**Calculated surface energy and mean nearest-neighbour distance for films with (10-10) faces**

The table below gives the surface energy and mean nearest-neighbour distance of 10 films with (10-10) faces, calculated with SevenNet-l3i5 in SevenNet.

| crystal | crystal structure | film | surface energy (J/m²) | mean nearest-neighbour distance (Å) |
|---|---|---|---|---|
| KAgBr2(10-10) | P-3m1 | 11.0 Å | 0.1 | 2.97 |
| Al(10-10) | hcp | 12.3 Å | 0.7 | 2.80 |
| Cu(10-10) | hcp | 10.9 Å | 1.5 | 2.52 |
| NiCu(10-10) | R-3m | 5.0 Å | 1.8 | 2.44 |
| Co(10-10) | hcp | 8.6 Å | 2.0 | 2.43 |
| CoNi(10-10) | R-3m | 5.6 Å | 2.6 | 2.40 |
| NbN(10-10) | NiAs type | 7.8 Å | 2.0 | 2.19 |
| InAgO2(10-10) | R-3m | 5.8 Å | 0.9 | 2.05 |
| Ti3CN2(10-10) | P-3m1 | 5.2 Å | 2.8 | 1.94 |
| Al5GaN6(10-10) | P31m | 14.1 Å | 2.2 | 1.87 |

Taken as a whole, the table suggests that a smaller mean nearest-neighbour distance usually accompanies a higher surface energy. Co(10-10) and InAgO2(10-10) illustrate an exception: the surface energy of Co(10-10) (2.0 J/m²) is higher than that of InAgO2(10-10) (0.9 J/m²), but the mean nearest-neighbour distance of Co(10-10) (2.43 Å) is larger than that of InAgO2(10-10) (2.05 Å).

The surface energy ranges from 0.1 J/m² for KAgBr2(10-10) up to 2.8 J/m² for Ti3CN2(10-10). If the table is divided according to whether the crystals contain nitrogen, the 3 that do have a mean surface energy of 2.3 J/m² and the rest 1.4 J/m².